Table of band gap, formation energy and effective hole mass for crystals of space group I-4m2 that contain oxygen

Listed below are 12 crystals of space group I-4m2 that contain oxygen together with their band gap, formation energy and effective hole mass, as obtained from calculations with LDA in VASP. No calculation is involved in the mean atomic mass, which is fixed by the chemical formula.

\begin{tabular}{lrrrr}
\hline
crystal & band gap (eV) & formation energy (eV/atom) & mean atomic mass (u) & hole mass (mₑ) \\
\hline
TaNbGa2O8 & 3.28 & -2.692 & 45.1 & 0.937 \\
LaNbSiGeO8 & 2.55 & -2.916 & 38.4 & 1.152 \\
ZrTiO4 & 2.22 & -3.605 & 33.8 & 2.546 \\
ScNbSiGeO8 & 3.22 & -3.006 & 30.5 & 3.140 \\
SiGeO4 & 3.42 & -2.493 & 27.5 & 2.488 \\
LuScNb2O8 & 3.54 & -3.332 & 44.5 & 1.360 \\
YNbSiGeO8 & 3.01 & -3.030 & 34.2 & 2.801 \\
ScTaSi2O8 & 3.70 & -3.377 & 34.2 & 2.407 \\
HfTiO4 & 2.24 & -3.678 & 48.4 & 2.381 \\
YTaSi2O8 & 3.49 & -3.385 & 37.8 & 2.378 \\
NbAlSiGeO8 & 3.42 & -2.780 & 29.0 & 2.381 \\
LuScTa2O8 & 3.91 & -3.373 & 59.2 & 1.441 \\
\hline
\end{tabular}

As a rule, though not without exceptions, a larger effective hole mass is accompanied by a lower mean atomic mass. The trend does not hold for all pairs. The effective hole mass of YNbSiGeO8 is larger than that of NbAlSiGeO8 (2.801 mₑ against 2.381 mₑ), but its mean atomic mass is higher (34.2 u against 29.0 u). Along the series ScNbSiGeO8 3.140 mₑ, YNbSiGeO8 2.801 mₑ, LaNbSiGeO8 1.152 mₑ, in which a single element is replaced by the next one down its group, the effective hole mass falls at each step. With LDA, calculated band gaps tend to be smaller than the measured values. It should be kept in mind that not every crystal considered here is known to be synthesisable. Some exist only as calculated structures.